**Calculation results for films with (10-10) faces, surface energy, density of states near the Fermi level and mean nearest-neighbour distance**

Below are 18 films with (10-10) faces. For each, the surface energy, density of states near the Fermi level and mean nearest-neighbour distance were calculated. The calculations used PBE in VASP 6.6.1.

| crystal | crystal structure | film | surface energy (J/m²) | DOS within 0.2 eV of the Fermi level (states/eV per atom) | mean nearest-neighbour distance (Å) |
|---|---|---|---|---|---|
| VMoN2(10-10) | P-3m1 | 9.7 Å | 2.00 | 0.52 | 2.04 |
| ZnNiSn2(10-10) | P-3m1 | 3.7 Å | 0.69 | 0.74 | 2.56 |
| ZrHfC2(10-10) | R-3m | 4.8 Å | 3.87 | 0.90 | 2.16 |
| Al2Co(10-10) | P-3m1 | 9.5 Å | 1.11 | 0.73 | 2.52 |
| Ni2Pd(10-10) | CdI2 type | 6.9 Å | 1.76 | 1.66 | 2.45 |
| PtTe2(10-10) | CdI2 type | 10.5 Å | 0.50 | 0.48 | 2.67 |
| Ti2CN(10-10) | R-3m | 4.4 Å | 3.69 | 0.77 | 1.97 |
| NiCuTe2(10-10) | P-3m1 | 14.3 Å | 0.40 | 0.63 | 2.63 |
| VN(10-10) | NiAs type | 7.1 Å | 2.06 | 0.67 | 2.01 |
| NiTe(10-10) | NiAs type | 13.8 Å | 0.44 | 0.65 | 2.62 |
| Cu5W(10-10) | P6_322 | 3.9 Å | 1.69 | 0.57 | 2.47 |
| In3Ni2(10-10) | P-3m1 | 11.5 Å | 1.15 | 0.52 | 2.62 |
| Co(10-10) | hcp | 10.8 Å | 2.27 | 0.95 | 2.45 |
| MnSb(10-10) | NiAs type | 3.5 Å | 0.72 | 0.46 | 2.68 |
| Al5Mo(10-10) | P6_322 | 12.8 Å | 1.90 | 0.35 | 2.70 |
| Mg2Zn(10-10) | P-62m | 18.5 Å | 0.66 | 0.34 | 2.86 |
| HfTi2N3(10-10) | P-3m1 | 8.0 Å | 2.51 | 0.52 | 2.03 |
| TiWC2(10-10) | R-3m | 5.3 Å | 3.11 | 0.47 | 1.99 |

In most pairs of crystals, the one with the larger mean nearest-neighbour distance has the lower surface energy. Al5Mo(10-10) is an exception. Its mean nearest-neighbour distance is larger than that of ZnNiSn2(10-10), 2.70 Å against 2.56 Å. Yet its surface energy is higher, 1.90 J/m² against 0.69 J/m².

Another counterexample is MnSb(10-10) compared with NiTe(10-10). MnSb(10-10) has the larger mean nearest-neighbour distance (2.68 Å vs. 2.62 Å). Its surface energy is higher (0.72 J/m² vs. 0.44 J/m²). Averaged over the 3 crystals that contain carbon, the surface energy is 3.56 J/m². Averaged over the others, it is 1.32 J/m². Compare PtTe2(10-10) and Al5Mo(10-10). Their mean nearest-neighbour distance is close, at 2.67 Å and 2.70 Å. Their surface energy is far apart, at 0.50 J/m² and 1.90 J/m². The surface energy ranges from 0.40 J/m² for NiCuTe2(10-10) to 3.87 J/m² for ZrHfC2(10-10).